# Calculated work function and density of states near the Fermi level of films with (110) faces

Below are 7 films with (110) faces with their work function and density of states near the Fermi level. All values were calculated with PBEsol using VASP. For the structures, we relied on a prior relaxation with PBE.

```
crystal          crystal structure                    film  work function (eV)  DOS within 0.2 eV of the Fermi level (states/eV per atom)
MnFe2Ni(110)                  Pmmm                   4.1 Å                 4.3                                                        1.1
MoSiGe(110)                   I4mm                   4.6 Å                 4.3                                                        0.8
VSiGe(110)                    F222                   8.2 Å                 4.4                                                        0.8
WSi2(110)                   I4/mmm                   6.9 Å                 4.4                                                        0.7
TiNiCu(110)                   I4mm                   8.9 Å                 4.6                                                        0.6
CoNi2AuSi4(110)                  –  9 Å, Au at the surface                 4.9                                                        0.3
CoSi2(110)                fluorite                   5.7 Å                 4.9                                                        0.5
```

On the whole, a higher density of states near the Fermi level goes along with a smaller work function in this table.